**The band gaps of crystals of 5 elements**

We calculated the band gaps of 9 crystals of 5 elements. The calculations used HSE03 and were run in the unnamed code. The structures used here were relaxed with PBEsol before these calculations were made. The mean atomic mass is not a result of the calculations. It follows from the formula.

```
crystal	structure	band gap (eV)	mean atomic mass (u)
BaSrIClF2	Pm	5.24	71
BaSrZrPbO6	Pmmm	2.88	62
BaSrFeBiO6	F-43m	0.00	59
BaSrHfTiO6	Pmmm	3.68	55
ZrHfCr2C2N2	P3m1	0.00	53
BaSrZrSnO6	Pmmm	4.99	53
CaZrTiPbO6	Pmm2	3.40	48
Ba2SrTi4PbO12	I4/mmm	2.86	48
BaSrZrTiO6	Pmmm	3.58	46
```

No clear link between the mean atomic mass and the band gap appears in these results.